The table lists the mean nearest-neighbour distance and surface energy of 15 films with (001) faces. All values were calculated with PBEsol in GPAW 26.7.0.

| crystal | crystal structure | film | mean nearest-neighbour distance (Å) | surface energy (J/m²) |
|---|---|---|---|---|
| WSi2(001) | I4/mmm | 11.7 Å | 2.561 | 2.8 |
| TiMo2Si6(001) | C222 | 19.4 Å | 2.507 | 2.3 |
| CoCu2(001) | I4/mmm | 11.0 Å | 2.459 | 1.9 |
| NiCu(001) | P4/nmm | 21.1 Å | 2.454 | 1.8 |
| PtP2(001) | Pa-3 | 11.4 Å | 2.239 | 1.7 |
| PdP2(001) | C2/c | 7.5 Å | 2.221 | 1.6 |
| Ti(001) | fcc | 4.1 Å | 2.695 | 1.6 |
| MgAl2Cu(001) | Cmcm | 7.1 Å | 2.504 | 1.6 |
| Al12W(001) | Im-3 | 7.5 Å | 2.677 | 1.3 |
| Li9Al4(001) | C2/m | 10.3 Å | 2.698 | 0.8 |
| PdF2(001) | rutile | 3.5 Å | 1.931 | 0.6 |
| GeSb(001) | rock salt | 14.3 Å | 2.772 | 0.4 |
| NaYBi(001) | I4/mmm | 8.3 Å | 3.299 | 0.2 |
| InI(001) | Cmcm | 9.4 Å | 3.162 | 0.2 |
| TeO2(001) | P4_32_12 | 7.4 Å | 1.886 | 0.1 |

In this set, the mean nearest-neighbour distance does not follow the surface energy in any clear way. At 3.299 Å, the mean nearest-neighbour distance of NaYBi(001) is the largest in the set. The mean nearest-neighbour distance of TeO2(001) is the smallest, at 1.886 Å.